## Crystals that contain platinum compared by Young's modulus, elastic constant C12, volume per atom and Poisson's ratio

Listed here are 7 crystals that contain platinum together with their Young's modulus, elastic constant C12, volume per atom and Poisson's ratio, each obtained from an LDA calculation in VASP.

| crystal | structure | Young's modulus (GPa) | C12 (GPa) | volume per atom (Å³) | Poisson's ratio |
|---|---|---|---|---|---|
| FeNiPt2 | P4/mmm | 288.7 | 215.87 | 12.88 | 0.317 |
| GaPt3 | Cu3Au type | 262.1 | 215.33 | 14.50 | 0.336 |
| HfPtSi | half-Heusler | 192.9 | 148.51 | 18.07 | 0.326 |
| ZrPtSi | half-Heusler | 182.8 | 138.94 | 18.42 | 0.327 |
| FeCoNiPt | P4mm | 307.4 | 126.34 | 11.64 | 0.299 |
| ScPtSb | half-Heusler | 158.2 | 100.84 | 20.57 | 0.303 |
| Be5Pt | F-43m | 400.3 | 61.59 | 8.54 | 0.138 |

On the whole, the Poisson's ratio follows the elastic constant C12. Where the elastic constant C12 is higher, the Poisson's ratio is usually higher too. Compare FeNiPt2 with ZrPtSi. The former has the higher elastic constant C12, 215.87 GPa against 138.94 GPa, but its Poisson's ratio is lower, 0.317 against 0.327.